## A survey of mean nearest-neighbour distance and density in crystals of space group R3 that contain germanium

For 12 crystals of space group R3 that contain germanium we collect here the mean nearest-neighbour distance and density, obtained from calculations with PET-MAD-S 1.6 in UPET 0.3.1. Only the mean atomic mass is not a calculated quantity here. It is determined by the chemical formula.

| crystal | mean nearest-neighbour distance (Å) | density (g/cm³) | mean atomic mass (u) |
|---|---|---|---|
| Si6GeC5 | 1.9378 | 3.539 | 25.10 |
| Si6GeC | 2.1292 | 3.237 | 31.64 |
| Si7Ge | 2.3360 | 2.997 | 33.65 |
| Li2WGeS6 | 2.3351 | 4.018 | 46.27 |
| Co4Si3Ge | 2.2964 | 7.516 | 49.08 |
| Co3PtSi3Ge | 2.3376 | 9.255 | 66.10 |
| Li2WGeSe6 | 2.4681 | 5.582 | 74.42 |
| Ge7Sn | 2.4839 | 5.805 | 78.39 |
| Ge7Te6Se | 2.7504 | 5.857 | 96.64 |
| Li2WGeTe6 | 2.7175 | 6.479 | 103.59 |
| Ta3V3GaGe | 2.5414 | 11.375 | 104.75 |
| GePb6C5 | 2.3510 | 9.114 | 114.66 |

There is a general tendency for the mean nearest-neighbour distance to be larger where the mean atomic mass is higher. A counterexample is provided by GePb6C5 and Ge7Te6Se. With a mean atomic mass of 114.66 u, GePb6C5 lies above Ge7Te6Se at 96.64 u, but its mean nearest-neighbour distance, at 2.3510 Å, is smaller than the 2.7504 Å found for Ge7Te6Se. In the series Li2WGeS6 2.3351 Å, Li2WGeSe6 2.4681 Å, Li2WGeTe6 2.7175 Å, only one element changes, moving down a group of the periodic table, and the mean nearest-neighbour distance rises at every step.